The table below lists the minimum direct gap and formation energy of 13 crystals of three elements, all calculated with r2SCAN in GPAW.

```
crystal,minimum direct gap (eV),formation energy (eV/atom)
BaCd2As2 (P-3m1),0.653,-0.794
Zn2CdO3 (I4/mmm),2.005,-1.344
Cs2SnCl6 (Fm-3m),3.197,-1.805
CuAgS (Cmcm),0.453,-0.184
BiVO4 (I4_1/amd),2.794,-2.086
Cd3Se2S (Cmc2_1),1.238,-0.773
NaAgO (I4/mmm),1.741,-0.890
TiCoSb (half-Heusler),1.947,-0.682
MgPbSe2 (R-3m),1.401,-1.023
SrSnO3 (I4/mcm),2.549,-2.481
AlNO4 (P3_121),6.575,-1.054
NaAgF2 (P3m1),1.406,-2.031
Ag4WO4 (I4/mmm),1.154,-0.774
```

- Crystals with a larger minimum direct gap tend, on the whole, to have a lower formation energy.
- Compare TiCoSb with BaCd2As2. The minimum direct gap of TiCoSb is larger (1.947 eV against 0.653 eV), while its formation energy is higher (-0.682 eV/atom against -0.794 eV/atom).
- A near match in minimum direct gap between MgPbSe2 and NaAgF2 (1.401 eV against 1.406 eV) does not carry over to the formation energy, which is -1.023 eV/atom for MgPbSe2 and -2.031 eV/atom for NaAgF2.